This exercise uses 18 films that contain aluminium. Their minimum direct gap and electron affinity come from calculations with PBE in CP2K. All structures were first relaxed. This was done with LDA.

```
crystal             crystal structure                    film  minimum direct gap (eV)  electron affinity (eV)
NbAlO4(010)                      Cmmm                   9.7 Å                     1.42                     5.7
Al2Ga3As2P3(11-20)                R3m                   5.8 Å                     0.40                     5.1
AlGaInN3(001)                    P2_1                   4.9 Å                     1.35                     4.4
Al5SbAs3P(11-20)                  R3m                   8.1 Å                     1.24                     4.3
GaAlSb2(11-20)                    R3m                   8.6 Å                     1.04                     4.0
GaAlP2(11-20)                    P3m1                   7.6 Å                     1.91                     4.0
Ga3AlN4(010)                       Cm                   4.7 Å                     1.56                     3.9
Al2AsP(11-20)                    P3m1                   3.9 Å                     2.31                     3.9
Al2InBSb4(11-20)                  R3m                   4.2 Å                     1.33                     3.7
ScAl2GaN4(110)                      –  8 Å, Ga at the surface                     1.40                     3.6
Li3AlGa2O6(100)                  C2/m                  12.9 Å                     2.23                     3.0
AlN(10-10)                   wurtzite                   8.0 Å                     2.80                     2.9
Al2CO(11-20)                    P-6m2                   6.9 Å                     2.92                     2.6
ScZnAlO4(11-20)                   R3m                   8.0 Å                     3.34                     2.5
YAlO3(11-20)                     P3m1                   5.0 Å                     3.61                     2.5
ScAlN2(110)                         –  8 Å, Sc at the surface                     1.31                     2.2
LuScAl2N4(110)                      –  8 Å, Lu at the surface                     0.66                     1.5
YScAl2N4(110)                       –   8 Å, Y at the surface                     0.30                     1.5
```

The minimum direct gap and the electron affinity show no clear relation in this table. 5 crystals in the table contain scandium. Their mean electron affinity is 2.3 eV. The other crystals have a mean electron affinity of 3.8 eV.